For 6 crystals of three elements, the band gap and effective electron mass were calculated with BLYP in SIESTA. The results are given below. The crystal structures were relaxed with r2SCAN before these calculations.

```
crystal          structure  band gap (eV)  electron mass (mₑ)
SnPbO3    cubic perovskite          1.119               0.227
B2SbAs                 R3m          1.022               0.307
SiCO4                P-3m1          1.877               0.456
SiGeO4               P-3m1          3.708               0.517
Ba2Bi2O5            P2_1/c          1.999               0.580
TiSiO4               P-3m1          3.264               1.215
```

- As a rule, the effective electron mass rises as the band gap rises, although individual crystals deviate.
- Compare SnPbO3 and B2SbAs: the band gap is 1.119 eV for SnPbO3 and 1.022 eV for B2SbAs, so SnPbO3 has the larger band gap. Its effective electron mass is nevertheless smaller, at 0.227 mₑ against 0.307 mₑ.
- At 1.215 mₑ, the effective electron mass of TiSiO4 is the largest in the set. The effective electron mass of SnPbO3, 0.227 mₑ, is the smallest.